## Table of effective hole mass, density and minimum direct gap for crystals that contain tantalum

The table lists 9 crystals that contain tantalum with their effective hole mass, density and minimum direct gap. All values were calculated with PBEsol in the unnamed plane-wave code.

```
crystal    structure  hole mass (mₑ)  density (g/cm³)  minimum direct gap (eV)
Sc2TaNbO8        I-4             1.6             6.35                    3.712
TaPb2BiO6       I4/m             0.4            10.10                    1.796
Ca2TaN3         C2/m             0.5             6.65                    1.349
TaNbBi2O8         P2             0.9             8.65                    2.388
TaNbP2O10         Pm             2.3             4.83                    1.985
Ta3NbO10          Pm             2.1             6.84                    2.699
YScTa2O8          Cm             2.7             6.69                    3.892
ScTaO4          Cmmm             2.2             6.81                    2.608
Mg2TaN3         C2/m             0.5             7.27                    1.474
```

The largest minimum direct gap in the table belongs to YScTa2O8, at 3.892 eV. The smallest belongs to Ca2TaN3, at 1.349 eV. The minimum direct gap mostly rises with the effective hole mass. Crystals with a larger effective hole mass usually show a larger minimum direct gap. TaNbP2O10 and Sc2TaNbO8 go against this tendency. TaNbP2O10 has the larger effective hole mass of the two (2.3 mₑ against 1.6 mₑ). Yet its minimum direct gap is smaller (1.985 eV against 3.712 eV). For the 3 crystals that contain scandium, the minimum direct gap averages 3.404 eV. For all others it averages 1.948 eV.